Listed below are 11 point defects in crystals that contain oxygen, each with its change in volume per atom, distance to the site's neighbours, maximum gap near the Fermi level and maximum atomic spin moment, all calculated with PBEsol as implemented in VASP 6.6.1.

```
crystal    crystal structure                                                            defect  change in volume (%)  mean distance to neighbours (Å)  max. gap near the Fermi level (eV)  max. spin moment of an atom (μB)
BaO2                  I4/mmm                                        Lu-doped, cell of 24 atoms                 −1.58                           2.5251                               1.972                              0.43
Ba2HfTiO6              Fm-3m                                         V-doped, cell of 40 atoms                 −0.57                           1.9555                               1.694                              0.85
LaBiO3                   R3c                                        Pb-doped, cell of 30 atoms                 −0.29                           2.3876                               2.521                              0.21
Ga3InO6                   R3                                                          8.33% Zn                  0.20                           2.0704                               1.928                              0.11
Cd3TeO6               P2_1/c                                                           8.33% N                  0.78                           2.0127                               0.443                              0.51
Na2NiO2                 Immm                   25% Al, −0.5% biaxial strain in the (100) plane                  1.23                           1.8332                               0.270                              0.61
HfO2                P2_12_12                                                           12.5% N                  1.34                           2.1661                               2.024                              0.51
Al2O3                   C2/m                                                           8.33% N                  1.36                           1.8480                               2.908                              0.53
TiGeO4                  Cmmm                                                           12.5% N                  2.12                           1.9765                               0.421                              0.57
K2NiO2                I4/mmm  P-doped, −1% biaxial strain in the (001) plane, cell of 25 atoms                  3.00                           1.9870                               0.218                              1.20
Li3PO4                 P-43n                                        Hg-doped, cell of 32 atoms                  6.81                           2.5071                               3.238                              0.38
```

The distance to the site's neighbours ranges from 1.8332 Å for Na2NiO2 with 25% Al to 2.5251 Å for Lu-doped BaO2. Crystals with a larger maximum atomic spin moment tend, on the whole, to have a smaller distance to the site's neighbours. Lu-doped BaO2 departs from this tendency. Its maximum atomic spin moment is larger than that of Ga3InO6 with 8.33% Zn (0.43 μB against 0.11 μB), yet its distance to the site's neighbours is larger (2.5251 Å against 2.0704 Å).